The table lists the density, maximum zone-centre phonon frequency without LO shift and elastic constant C12 of 16 crystals that contain cobalt. I calculated all values with PET-OMat-S in UPET 0.3.1.

\begin{tabular}{lrrrr}
\hline
crystal & structure & density (g/cm³) & max. phonon at Γ, no LO shift (cm⁻¹) & C12 (GPa) \\
\hline
FeCo2Au4 & R-3m & 14.8 & 215.15 & 135.3 \\
Co3Pt & Cu3Au type & 12.7 & 215.42 & 76.8 \\
Co3Ni2W2 & I4mm & 12.7 & 259.20 & 113.2 \\
Co3IrRu3 & P3m1 & 12.4 & 277.57 & 155.1 \\
TiCoRuW & P4mm & 11.6 & 269.92 & 95.4 \\
MnFe5Co2Pt2 & P4/mmm & 11.3 & 263.07 & 116.2 \\
CoRu6Mo3 & P3m1 & 11.2 & 245.88 & 203.5 \\
Co6NiIr & P-6m2 & 11.0 & 263.57 & 120.2 \\
InCo2Ni & I4/mmm & 9.2 & 248.26 & 153.6 \\
Nb4Co4NiRu & P4/mmm & 9.0 & 215.26 & 179.9 \\
FeCoNi2 & P-3m1 & 8.8 & 286.15 & 141.4 \\
Mn3Al2Co6Sb & P-3m1 & 7.9 & 340.07 & 120.3 \\
Co3Ir2Si10 & R-3m & 6.7 & 361.42 & 98.1 \\
ZrCoSi2 & P4/mmm & 6.0 & 372.52 & 113.0 \\
LiInCo4Se8 & F-43m & 5.9 & 273.15 & 60.5 \\
NaYCo4O8 & F-43m & 5.3 & 731.08 & 151.9 \\
\hline
\end{tabular}

Of the crystals in the table, NaYCo4O8 has the highest maximum zone-centre phonon frequency without LO shift, at 731.08 cm⁻¹, and FeCo2Au4 has the lowest maximum zone-centre phonon frequency without LO shift, at 215.15 cm⁻¹. The density and the maximum zone-centre phonon frequency without LO shift tend to move in opposite directions in this set. An exception to this is Co3IrRu3. Its density (12.4 g/cm³) is higher than that of Nb4Co4NiRu (9.0 g/cm³), yet its maximum zone-centre phonon frequency without LO shift (277.57 cm⁻¹) is higher than the 215.26 cm⁻¹ of Nb4Co4NiRu.